### Films that contain oxygen: ionisation energy and electron affinity

Here we list 11 films that contain oxygen together with their ionisation energy and electron affinity. The values are results of PBE+D3(BJ) calculations that we run in GPAW 26.7.0. We relax the crystal structures with PBEsol before these calculations.

| crystal | crystal structure | film | ionisation energy (eV) | electron affinity (eV) |
|---|---|---|---|---|
| GeSnO4(100) | – | 10 Å, O at the surface | 7.62 | 7.06 |
| LiBiO3(11-20) | R-3c | 10.8 Å | 7.04 | 6.94 |
| SrBiSbO6(11-20) | P312 | 8.2 Å | 6.79 | 5.85 |
| Al3GaO6(11-20) | R-3 | 7.3 Å | 7.30 | 4.30 |
| SiO2(0001) | P3_221 | 5.4 Å | 8.00 | 4.25 |
| SiGeO4(001) | P2_1/c | 7.0 Å | 6.94 | 4.06 |
| MgPbO2(100) | P4/nmm | 8.0 Å | 4.83 | 3.04 |
| MgSnO2(010) | P2_1/m | 7.0 Å | 4.58 | 2.86 |
| MgO(10-10) | – | 14 Å, Mg at the surface | 5.42 | 2.48 |
| NaHO(010) | P2_1/m | 6.7 Å | 4.14 | 1.48 |
| SrCaO2(11-20) | P-6m2 | 3.4 Å | 1.74 | 1.14 |

At the top of the range for ionisation energy stands SiO2(0001) with 8.00 eV. At the bottom stands SrCaO2(11-20) with 1.74 eV. Crystals with a higher ionisation energy mostly have a larger electron affinity as well. One departure is seen for SiO2(0001), whose ionisation energy of 8.00 eV is higher than the 7.04 eV of LiBiO3(11-20), while its electron affinity of 4.25 eV is smaller than the 6.94 eV of LiBiO3(11-20). With 7.04 eV and 6.94 eV, LiBiO3(11-20) and SiGeO4(001) hardly differ in ionisation energy. Their electron affinities, 6.94 eV and 4.06 eV, differ clearly.